The table lists electronic permittivity, minimum optical phonon frequency, minimum direct gap and mean nearest-neighbour distance for 12 crystals that contain antimony. All values were calculated at the PBEsol level with the unnamed code.

```
crystal       structure  electronic relative permittivity  min. optical phonon at Γ (cm⁻¹)  minimum direct gap (eV)  mean nearest-neighbour distance (Å)
Al5Sb4As            I-4                             11.53                               79                      1.5                                 2.57
B5SbAs3P            R3m                             10.17                               82                      1.5                                 2.05
CdSbS2Br           C2/m                              9.13                               35                      1.6                                 2.59
TiCoSb     half-Heusler                             19.83                              239                      1.8                                 2.52
NbSbO4           P2_1/c                              6.17                               51                      2.1                                 1.93
LuSbO4           I4_1/a                              4.82                               40                      2.3                                 1.97
PbSb2O6           P-31m                              4.56                               75                      2.4                                 2.07
K2TaSbO6          Fm-3m                              4.59                              138                      2.7                                 2.15
NbSbO4           Pna2_1                              6.37                               47                      2.7                                 1.93
Ba2YSbO6          Fm-3m                              4.34                              −63                      4.0                                 2.21
Ba2LaSbO6         Fm-3m                              4.39                             −123                      4.2                                 2.24
RbSbF6              R-3                              2.05                               52                      5.1                                 2.04
```

Electronic permittivity and minimum direct gap tend to move in opposite directions across the table. One exception: electronic permittivity is 19.83 for TiCoSb and 10.17 for B5SbAs3P, while minimum direct gap is 1.8 eV for TiCoSb and 1.5 eV for B5SbAs3P, so the minimum direct gap of TiCoSb is larger despite its higher electronic permittivity. Mean electronic permittivity: 5.03 for the 7 crystals that contain oxygen, 10.54 for the rest. The largest value of electronic permittivity belongs to TiCoSb (19.83), the smallest to RbSbF6 (2.05). Imaginary phonon frequencies are stored as negative values. If a structure has at least one, it is not stable in the form listed.